**Mean nearest-neighbour distance, layer spacing and interlayer binding energy for a set of sheets that contain antimony**

Below are 9 sheets that contain antimony with their mean nearest-neighbour distance, layer spacing and interlayer binding energy, all calculated with rev-vdW-DF2 using VASP 6.6.1.

```
crystal                               form  mean nearest-neighbour distance (Å)  layer spacing (Å)  binding energy of the two layers (J/m²)
Ge2BiSbSe5            parallel, Se over Se                               2.8228            17.1159                                     0.19
ScGe2SbSe5            parallel, Se over Se                               2.7586            16.7079                                     0.20
Ge2Sb2S5             turned 180°, S over S                               2.6862            16.4012                                     0.18
PbSb2Te4              parallel, Te over Te                               3.0967            15.0934                                     0.18
GeBiSbTe4          turned 180°, Te over Ge                               3.0037            14.1965                                     0.32
GeSb2S4                 parallel, S over S                               2.6559            13.5969                                     0.20
GeSb2Se4              parallel, Se over Ge                               2.7861            13.4397                                     0.31
SnBiSbS4               parallel, S over Sb                               2.7839            12.8641                                     0.27
GeBiSbS4    turned 180°, S over a deeper S                               2.6787            12.8401                                     0.33
```

Ge2BiSbSe5 has the largest layer spacing in the table, 17.1159 Å. GeBiSbS4 has the smallest layer spacing, 12.8401 Å. Where the interlayer binding energy is higher, the layer spacing tends to be smaller. An exception: ScGe2SbSe5 has a higher interlayer binding energy than PbSb2Te4 (0.20 J/m² against 0.18 J/m²), and still its layer spacing of 16.7079 Å is larger than that of PbSb2Te4, 15.0934 Å. The 3 crystals that contain selenium have a mean layer spacing of 15.7545 Å, the others one of 14.1654 Å.